For each of 7 crystals that contain copper, the mean nearest-neighbour distance and density of states near the Fermi level were calculated with PBEsol in VASP and entered in the table below.

```
crystal	structure	mean nearest-neighbour distance (Å)	DOS within 0.2 eV of the Fermi level (states/eV per atom)
TlCuTe2	I-42d	2.634	0.122
CdCu2PbTe4	I-42m	2.632	0.262
Cu5AuSn2	Pmm2	2.629	0.265
In4Cu	C2/m	2.869	0.441
CuSiC	half-Heusler	2.251	0.488
Cu3BiTe4	I-42m	2.584	0.557
NiCu2Ru	I4/mmm	2.538	1.196
```

- Sorting the table by mean nearest-neighbour distance shows the density of states near the Fermi level decreasing for the most part.
- An exception is In4Cu: its mean nearest-neighbour distance is larger than that of CdCu2PbTe4 (2.869 Å against 2.632 Å), yet its density of states near the Fermi level is higher (0.441 states/eV per atom against 0.262 states/eV per atom).
- The highest density of states near the Fermi level belongs to NiCu2Ru (1.196 states/eV per atom) and the lowest to TlCuTe2 (0.122 states/eV per atom).